## A computational survey of change in volume per atom and substitution energy in point defects in crystals that contain nitrogen

The following table summarizes calculated change in volume per atom and substitution energy for 13 point defects in crystals that contain nitrogen. The calculations employed r2SCAN as implemented in the unnamed plane-wave code.

| crystal | crystal structure | defect | change in volume (%) | substitution energy (eV) |
|---|---|---|---|---|
| Sc3InN4 | Pmm2 | Hg-doped, +2% biaxial strain in the (001) plane, cell of 32 atoms | 0.814 | 7.490 |
| Zr2HfTiN4 | P2/m | Mo-doped, cell of 32 atoms | -1.075 | 2.933 |
| Zr2CN | Pmmm | B-doped, +3% biaxial strain in the (100) plane, cell of 32 atoms | 0.626 | 2.505 |
| TaNbN2 | Imm2 | C-doped, cell of 32 atoms | 0.293 | 1.823 |
| NbN | WC type | C-doped, −0.5% biaxial strain in the (0001) plane, cell of 54 atoms | -0.048 | 1.812 |
| Al2Ga4As5N | Pm | Sn-doped, cell of 24 atoms | 2.623 | 1.333 |
| Al6C3N2 | R-3m | Ga-doped, cell of 44 atoms | 0.240 | 1.288 |
| Al4Ga2P3N3 | P3m1 | In-doped, cell of 48 atoms | 1.056 | 1.265 |
| Hf3TiC2N2 | P4mm | S-doped, cell of 32 atoms | 2.882 | 1.207 |
| Co3CuN | Pm-3m | C-doped, cell of 40 atoms | 0.179 | 0.669 |
| Hf2CN | P-3m1 | Zr-doped, cell of 36 atoms | 0.225 | 0.028 |
| Nb2CN | R-3m | Zr-doped, cell of 28 atoms | 0.814 | -1.225 |
| In8As5N3 | I-4m2 | S-doped, cell of 32 atoms | -0.547 | -1.418 |

A comparison of the substitution energy with the change in volume per atom yields no discernible pattern across this set. The highest substitution energy in the table, 7.490 eV, belongs to Hg-doped Sc3InN4, and the lowest, -1.418 eV, to S-doped In8As5N3.

The defects considered are neutral. Their energies are given for atoms exchanged with the pure elements.